Below are the lattice parameter a, density of states near the Fermi level and density of 9 crystals of space group P-3m1 that contain arsenic. All values come from calculations with r2SCAN in GPAW 26.7.0.

```
crystal    a (Å)  DOS within 0.2 eV of the Fermi level (states/eV per atom)  density (g/cm³)
Y2AsTe2S   3.959                                                        0.8              5.9
SrCu2As2   4.059                                                        0.7              5.8
SbAs2Te2S  3.817                                                        0.5              6.2
In3AsP2    3.916                                                        0.4              6.2
AlBAs2     3.427                                                        0.3              5.1
GaAlAs2    3.775                                                        0.3              5.5
AlInAs2    3.866                                                        0.3              5.9
Al3AsP2    3.605                                                        0.3              3.6
SrHg2As2   4.523                                                        0.1              8.0
```

As a tendency, a higher density goes with a larger lattice parameter a. A few crystals may depart from it. The trend does not hold for SbAs2Te2S and SrCu2As2. Although SbAs2Te2S has the higher density, 6.2 g/cm³ compared with 5.8 g/cm³, its lattice parameter a of 3.817 Å is smaller than that of SrCu2As2, 4.059 Å. Among the crystals, 4 contain aluminium. Their mean lattice parameter a is 3.668 Å, while the other crystals have a mean of 4.055 Å. No crystal in the table has a lattice parameter a above that of SrHg2As2, which is 4.523 Å, and none has one below that of AlBAs2, which is 3.427 Å.